### Calculated mean nearest-neighbour distance, minimum direct gap and effective electron mass of crystals of space group P6_3/mmc

The table lists the mean nearest-neighbour distance, minimum direct gap and effective electron mass of 10 crystals of space group P6_3/mmc, as calculated with r2SCAN in the unnamed code.

```
crystal    mean nearest-neighbour distance (Å)  minimum direct gap (eV)  electron mass (mₑ)
BaSnS3                                  2.7330                     0.93                 0.7
LiCuS                                   2.4209                     1.31                 0.2
Zr2SN2                                  2.2729                     1.97                 0.4
Hf2SN2                                  2.2513                     2.34                 0.4
BaPdO3                                  2.1816                     2.06                 1.1
SrHfO3                                  2.1701                     4.31                 0.6
AlInCd2O5                               2.0419                     0.97                 0.2
ScAlO3                                  1.9131                     5.13                 1.4
LiYO2                                   1.9019                     3.90                 0.5
LiInO2                                  1.8760                     2.44                 0.3
```

The mean nearest-neighbour distance is largest for BaSnS3 and smallest for LiInO2, with values of 2.7330 Å and 1.8760 Å respectively. In general, the mean nearest-neighbour distance is smaller where the minimum direct gap is larger. Not all crystals follow this pattern. For Hf2SN2, the minimum direct gap is 2.34 eV and thus larger than the 0.97 eV of AlInCd2O5, while the mean nearest-neighbour distance of Hf2SN2 (2.2513 Å) is larger than that of AlInCd2O5 (2.0419 Å).